Crystals that contain gallium: volume per atom and minimum optical phonon frequency

For 15 crystals that contain gallium, the volume per atom and minimum optical phonon frequency were calculated with BEEF-vdW in VASP 6.6.1 and collected in the table below. No calculation was needed for the mean atomic mass, which followed from the formula.

| crystal | volume per atom (Å³) | mean atomic mass (u) | min. optical phonon at Γ (cm⁻¹) |
|---|---|---|---|
| GaFe2Co (F-43m) | 11.93 | 60.09 | 203.52 |
| AlGaIr2 (P4/mmm) | 14.08 | 120.29 | 82.23 |
| GaBAsP (R3m) | 17.51 | 46.61 | 97.02 |
| GaCuS2 (I-42d) | 19.54 | 49.35 | 68.39 |
| LiGaS2 (I-42d) | 20.41 | 35.20 | 67.39 |
| GaAuS2 (I-42d) | 22.31 | 82.70 | -44.03 |
| AgGaS2 (I-42d) | 22.63 | 60.43 | 36.64 |
| AlGaIn2P4 (P-4m2) | 23.64 | 56.28 | 61.70 |
| GaInP2 (P3m1) | 23.85 | 61.62 | 66.24 |
| LaGa2 (I4_1/amd) | 24.30 | 92.79 | -54.34 |
| AlGaIn2S4 (I-42m) | 24.65 | 56.82 | -49.24 |
| AlGaIn2As4 (P-4m2) | 26.96 | 78.25 | 46.65 |
| GaInAs2 (P3m1) | 27.20 | 83.60 | 42.43 |
| AlGaIn2Se4 (I-42m) | 27.62 | 80.28 | -26.93 |
| AlGaIn2Sb4 (P-4m2) | 33.90 | 101.67 | 41.27 |

A larger volume per atom tended to go with a lower minimum optical phonon frequency in this table. Not every pair followed it. AlGaIn2As4 had a larger volume per atom than GaAuS2 (26.96 Å³ against 22.31 Å³), but a minimum optical phonon frequency of 46.65 cm⁻¹, which was higher than the -44.03 cm⁻¹ of GaAuS2. A close match in volume per atom (23.85 Å³ for GaInP2, 24.30 Å³ for LaGa2) did not carry over to the minimum optical phonon frequency, which was 66.24 cm⁻¹ and -54.34 cm⁻¹ respectively. Where the phonon table showed a negative frequency, that frequency was in fact imaginary, and the structure was therefore not stable in this form.